The following table contains the mean nearest-neighbour distance and formation energy of 13 crystals that contain arsenic. All values are calculated, using PET-OMAD-S in UPET.

```
crystal,structure,mean nearest-neighbour distance (Å),formation energy (eV/atom)
Y4Sb2AsP,P2/m,2.8971,-1.40
K2TiAs2,Ibam,2.8099,-0.62
TaAsP,P2/m,2.5156,-0.62
Al2Ga2AsN3,Cm,1.9896,-0.56
NaLiAs2Se4,Cm,2.4705,-0.51
Al2AsP,F-43m,2.3959,-0.49
Ga2AsP,F-43m,2.3826,-0.35
Al4GaIn2As7,Imm2,2.4801,-0.34
PdPtAs4,P-1,2.4258,-0.28
AlGaIn8As10,Cm,2.5641,-0.22
TaAs2,P6_222,2.7893,-0.19
In4Sb3As,Amm2,2.7338,-0.09
In4B2AsP5,Pm,2.2359,-0.01
```

The formation energy ranges from -1.40 eV/atom for Y4Sb2AsP to -0.01 eV/atom for In4B2AsP5. The table does not suggest any clear connection between the formation energy and the mean nearest-neighbour distance. Taking the 4 crystals that contain indium as a group gives a mean formation energy of -0.17 eV/atom, compared with -0.56 eV/atom for the rest of the table.